**Calculated density of states near the Fermi level and Fermi velocity of crystals of space group P-3m1**

Below you will find 10 crystals of space group P-3m1. Their density of states near the Fermi level and Fermi velocity were computed with PBEsol in GPAW. The crystal structures had been relaxed with PBE before these calculations. We list the mean atomic mass for reference. It is obtained from the formula alone.

\begin{tabular}{lrrr}
\hline
crystal & DOS within 0.2 eV of the Fermi level (states/eV per atom) & mean Fermi velocity (×10⁵ m/s) & mean atomic mass (u) \\
\hline
VCuS2 & 1.0 & 1.339 & 45 \\
AlCo3 & 1.1 & 2.467 & 51 \\
VCrAs2 & 0.7 & 2.561 & 63 \\
VMnAs2 & 0.8 & 2.597 & 64 \\
LuNbTe2 & 0.5 & 3.061 & 131 \\
VMoAs2 & 0.6 & 3.207 & 74 \\
VWAs2 & 0.6 & 3.528 & 96 \\
NiAgSn2 & 0.4 & 7.475 & 101 \\
NiPtSn2 & 0.5 & 7.933 & 123 \\
InAuSn2 & 0.4 & 9.282 & 137 \\
\hline
\end{tabular}

The 3 crystals that contain tin have a mean density of states near the Fermi level of 0.4 states/eV per atom. For the others the mean is 0.8 states/eV per atom. Crystals with a higher mean atomic mass tend to have a lower density of states near the Fermi level, though not in every case. An example that breaks the pattern: LuNbTe2 (mean atomic mass 131 u, density of states near the Fermi level 0.5 states/eV per atom) and NiAgSn2 (mean atomic mass 101 u, density of states near the Fermi level 0.4 states/eV per atom). Although the mean atomic mass of LuNbTe2 is higher, its density of states near the Fermi level is higher.